Films with (100) faces and their calculated surface energy and mean nearest-neighbour distance

Calculations with UPET at the PET-OMAD-S level supply the surface energy and mean nearest-neighbour distance of the 7 films with (100) faces assembled in the table.

```
crystal         crystal structure    film  surface energy (J/m²)  mean nearest-neighbour distance (Å)
Pb5SeS4(100)                 Immm   6.4 Å                  0.658                                2.873
PdPt(100)                    C2/m  13.7 Å                  1.621                                2.725
Ta2Nb3WC6(100)               C2/m  14.1 Å                  3.128                                2.161
RbKS3(100)                 Cmc2_1  11.0 Å                  0.257                                2.515
BaMgSi(100)                P4/nmm  11.5 Å                  0.787                                2.941
Sc4AlN5(100)                 C2/m  13.5 Å                  3.421                                2.086
PtSi(100)                    Pnma   5.7 Å                  1.625                                2.368
```

On the whole, the surface energy and the mean nearest-neighbour distance move in opposite directions: where the surface energy is higher, the mean nearest-neighbour distance is usually smaller. A counterexample is provided by BaMgSi(100), whose surface energy is higher than that of RbKS3(100) (0.787 J/m² against 0.257 J/m²) while its mean nearest-neighbour distance is larger (2.941 Å against 2.515 Å). Of the crystals in the table, Sc4AlN5(100) has the highest surface energy, at 3.421 J/m², while RbKS3(100) has the lowest, at 0.257 J/m².